## Calculated formation energy and lattice parameter a for crystals of the CsCl type

r2SCAN calculations in VASP supplied the formation energy and lattice parameter a of the 10 crystals of the CsCl type in the following table.

```
crystal,formation energy (eV/atom),a (Å)
PdRu,0.5437,3.07
RuGe,-0.2237,3.01
YBi,-0.7474,3.88
ScZn,-0.4218,3.33
NiMo,0.3398,2.97
CsH,-0.2460,3.82
FeCo,-0.2285,2.84
GeSb,0.4752,3.57
ThSn,-0.4294,3.88
ThBi,-0.6452,3.94
```

The formation energy and the lattice parameter a broadly run against each other: crystals whose formation energy is higher mostly have a smaller lattice parameter a. A departure from this is found for PdRu and FeCo. Although the formation energy of PdRu is higher (0.5437 eV/atom versus −0.2285 eV/atom), its lattice parameter a is larger (3.07 Å versus 2.84 Å). Of the crystals in the table, PdRu has the highest formation energy, at 0.5437 eV/atom, and YBi the lowest, at −0.7474 eV/atom.